## Work function, surface energy and band gap, films that contain zinc

Calculated work function, surface energy and band gap for 12 films that contain zinc. Method PBEsol, program VASP 6.6.1.

| crystal | crystal structure | film | work function (eV) | surface energy (J/m²) | band gap (eV) |
|---|---|---|---|---|---|
| BaZnPdSb2(110) | P4/nmm | 4.8 Å | 3.537 | 0.707 | 0.00 |
| Li2ZnGe(110) | F-43m | 6.5 Å | 3.964 | 0.814 | 0.00 |
| Ti2Zn(001) | I4/mmm | 5.4 Å | 4.105 | 2.674 | 0.00 |
| ZnAl4Ni(100) | I422 | 9.1 Å | 4.188 | 1.283 | 0.00 |
| ZnAl3C3(11-20) | R3m | 5.1 Å | 4.242 | 1.851 | 0.00 |
| ZnSnN2(11-20) | P-6m2 | 7.3 Å | 4.501 | 1.030 | 0.00 |
| Zn4Ni3Ag(010) | Cmmm | 12.0 Å | 4.527 | 1.980 | 0.00 |
| Mn2ZnNi(110) | P4/mmm | 6.1 Å | 4.596 | 1.832 | 0.00 |
| ZnCo2Sn(110) | P4/mmm | 8.6 Å | 4.652 | 1.270 | 0.00 |
| ZnO(110) | rock salt | 4.5 Å | 4.993 | 1.768 | 0.00 |
| ZnPt3(111) | Cu3Au type | 11.2 Å | 5.298 | 1.683 | 0.00 |
| Mn2ZnO6(11-20) | P-31m | 9.6 Å | 6.483 | 0.874 | 0.00 |

The highest surface energy belongs to Ti2Zn(001) (2.674 J/m²) and the lowest to BaZnPdSb2(110) (0.707 J/m²). The table gives no clear link between work function and surface energy.